The following table gives density, lattice parameter a, bulk modulus and shear modulus for 10 crystals of the WC type. Each value is a calculated one. The method is PET-MAD-S 1.6, and the program is UPET 0.3.1.

```json
[
  {"crystal": "AuRu", "density (g/cm³)": 16.067, "a (Å)": 2.79, "bulk modulus (GPa)": 209, "shear modulus (GPa)": 38},
  {"crystal": "WN", "density (g/cm³)": 16.211, "a (Å)": 2.85, "bulk modulus (GPa)": 350, "shear modulus (GPa)": 134},
  {"crystal": "MoN", "density (g/cm³)": 9.040, "a (Å)": 2.86, "bulk modulus (GPa)": 261, "shear modulus (GPa)": 114},
  {"crystal": "AlAg", "density (g/cm³)": 6.766, "a (Å)": 2.92, "bulk modulus (GPa)": 92, "shear modulus (GPa)": 29},
  {"crystal": "TaN", "density (g/cm³)": 15.077, "a (Å)": 2.94, "bulk modulus (GPa)": 261, "shear modulus (GPa)": 222},
  {"crystal": "TaC", "density (g/cm³)": 13.866, "a (Å)": 3.06, "bulk modulus (GPa)": 221, "shear modulus (GPa)": 120},
  {"crystal": "MoP", "density (g/cm³)": 7.308, "a (Å)": 3.23, "bulk modulus (GPa)": 196, "shear modulus (GPa)": 137},
  {"crystal": "TaP", "density (g/cm³)": 11.201, "a (Å)": 3.31, "bulk modulus (GPa)": 163, "shear modulus (GPa)": 112},
  {"crystal": "LuMg", "density (g/cm³)": 6.338, "a (Å)": 3.32, "bulk modulus (GPa)": 41, "shear modulus (GPa)": 14},
  {"crystal": "HfS", "density (g/cm³)": 10.242, "a (Å)": 3.39, "bulk modulus (GPa)": 147, "shear modulus (GPa)": 106}
]
```

In this table, the density of WN is the highest, at 16.211 g/cm³. That of LuMg is the lowest, at 6.338 g/cm³. The density tends to follow the bulk modulus. When the bulk modulus is higher, the density is mostly higher. MoN and AuRu break the pattern. The bulk modulus is 261 GPa for MoN and 209 GPa for AuRu. The density is 9.040 g/cm³ for MoN and 16.067 g/cm³ for AuRu, so that of MoN is lower. MoP likewise goes against the tendency when set beside HfS. Its bulk modulus of 196 GPa exceeds the 147 GPa of HfS. However, the density of MoP is lower: 7.308 g/cm³, against 10.242 g/cm³ for HfS.